## Table of lattice parameter b and minimum direct gap for crystals of space group Pm that contain sulfur

Below are 6 crystals of space group Pm that contain sulfur. For each, the lattice parameter b and minimum direct gap were calculated with PBE+D3(BJ), using CP2K.

| crystal | b (Å) | minimum direct gap (eV) |
|---|---|---|
| GaIn3S4 | 3.810 | 0.7 |
| Cd4TeSeS2 | 4.309 | 0.3 |
| Bi2Sb2Te5S | 4.298 | 0.3 |
| In4SeS3 | 4.017 | 1.4 |
| Zn4Te2SeS | 4.113 | 0.3 |
| Sb4Te4SeS | 4.196 | 0.3 |

On the whole, the minimum direct gap is smaller where the lattice parameter b is larger. This is a tendency, not a law. Compare In4SeS3 and GaIn3S4. The lattice parameter b of In4SeS3 is larger, at 4.017 Å against 3.810 Å. Yet its minimum direct gap is larger: 1.4 eV against 0.7 eV.